## Table of outward shift of the neighbours and maximum gap near the Fermi level for sulfur vacancies

For 15 sulfur vacancies, the outward shift of the neighbours and maximum gap near the Fermi level were calculated with r2SCAN using the unnamed plane-wave code, and the results are collected below.

```
crystal     crystal structure                                                                 defect  mean outward shift of neighbours (Å)  max. gap near the Fermi level (eV)
NbReMoS6                    –             S vacancy (next to 2 Mo and 1 Nb), sheet, cell of 26 atoms                                 -0.02                                0.97
SrSnS3                   Pnma                             S vacancy (next to 2 Sn), cell of 39 atoms                                 -0.17                                1.05
CuIrGeS4                 Imma              S vacancy (next to 1 Cu, 1 Ge and 2 Ir), cell of 27 atoms                                  0.05                                0.70
HfSn3SeS7                 R3m                              S vacancy (site 2 of 3), cell of 23 atoms                                  0.06                                0.56
CdS                       R3m  S vacancy, −0.75% biaxial strain in the (111) plane, cell of 31 atoms                                 -0.30                                2.14
NaLuSeS                I4_1md                                            S vacancy, cell of 31 atoms                                 -0.03                                1.72
ZrHfSO3                  Pmm2                                            S vacancy, cell of 23 atoms                                 -0.24                                1.71
Rb2MnS2                  Ibam                                            S vacancy, cell of 29 atoms                                 -0.15                                0.90
Mg7ZnS8                  Cmmm                              S vacancy (site 2 of 3), cell of 31 atoms                                 -0.11                                2.23
MgZn5S6                    Cm                              S vacancy (site 4 of 6), cell of 35 atoms                                 -0.22                                2.60
Zn7CdS8                  P3m1                              S vacancy (site 8 of 8), cell of 47 atoms                                 -0.18                                1.88
Cd6SeS5                  P3m1                              S vacancy (site 2 of 5), cell of 35 atoms                                 -0.40                                1.40
Mg3Zn2S5               I4/mmm                    S vacancy (next to 4 Mg and 2 Zn), cell of 49 atoms                                  0.10                                0.87
Ga4In2SeS5                  –                       S vacancy (site 1 of 5), sheet, cell of 35 atoms                                 -0.16                                0.97
ZnCd3S4                 P-43m                                            S vacancy, cell of 31 atoms                                 -0.25                                2.24
```

The S vacancy in Mg3Zn2S5 has the largest outward shift of the neighbours in the table, at 0.10 Å, and the S vacancy in Cd6SeS5 the smallest, at -0.40 Å. In general, where the outward shift of the neighbours is larger, the maximum gap near the Fermi level is smaller, with some exceptions. The S vacancy in Mg7ZnS8 and the S vacancy in Cd6SeS5 go against this: the S vacancy in Mg7ZnS8 has an outward shift of the neighbours of -0.11 Å and the S vacancy in Cd6SeS5 one of -0.40 Å, but the maximum gap near the Fermi level is 2.23 eV for the S vacancy in Mg7ZnS8 and 1.40 eV for the S vacancy in Cd6SeS5, so that of the S vacancy in Mg7ZnS8 is larger. The S vacancy in NaLuSeS and the S vacancy in SrSnS3 are a further exception. The S vacancy in NaLuSeS has the larger outward shift of the neighbours (-0.03 Å against -0.17 Å), yet its maximum gap near the Fermi level is larger (1.72 eV against 1.05 eV).